A table of maximum atomic spin moment and maximum gap near the Fermi level for vanadium-doped crystals

We report the maximum atomic spin moment and maximum gap near the Fermi level of 15 vanadium-doped crystals, calculated at the r2SCAN level with GPAW 26.7.0.

```
crystal,crystal structure,defect,max. spin moment of an atom (μB),max. gap near the Fermi level (eV)
CdTe,P3_121,"V-doped, cell of 24 atoms",2.538,0.800
GaCuSe2,I-42d,"V-doped, cell of 32 atoms",1.902,0.853
AlP,zinc blende,"V-doped, cell of 54 atoms",1.790,1.206
CdCuAgSiTe4,I-4,"V-doped, cell of 40 atoms",1.631,0.536
GeSn3O8,Cmmm,"V-doped, cell of 24 atoms",0.990,1.051
HfSn3O8,Pmmm,"V-doped, cell of 24 atoms",0.990,0.853
GeO2,rutile,"V-doped, cell of 24 atoms",0.981,1.238
Zr3HfO8,Pmm2,"V-doped, cell of 24 atoms",0.954,1.734
SiC,wurtzite,"V-doped, cell of 36 atoms",0.953,1.268
ZrHf3O8,I-42m,"V-doped, cell of 24 atoms",0.947,1.806
Ge2SiN4,I-42d,"V-doped, cell of 28 atoms",0.944,1.268
BaSi6N8O,Imm2,"V-doped, cell of 32 atoms",0.938,1.237
TiSiO4,F-43m,"V-doped, cell of 24 atoms",0.818,2.961
CaWO4,I4_1/a,"V-doped, cell of 24 atoms",0.148,3.677
ZrSiC2,P3m1,"V-doped, cell of 32 atoms",0.109,1.194
```

Among all entries, V-doped CdTe has the largest maximum atomic spin moment at 2.538 μB, while V-doped ZrSiC2 has the smallest at 0.109 μB. Crystals with a larger maximum gap near the Fermi level tend to have a smaller maximum atomic spin moment. This does not hold for V-doped Zr3HfO8 and V-doped ZrSiC2: V-doped Zr3HfO8 has the larger maximum gap near the Fermi level (1.734 eV against 1.194 eV), but its maximum atomic spin moment is larger (0.954 μB against 0.109 μB). The 8 crystals that contain oxygen have a mean maximum atomic spin moment of 0.846 μB, the others 1.410 μB.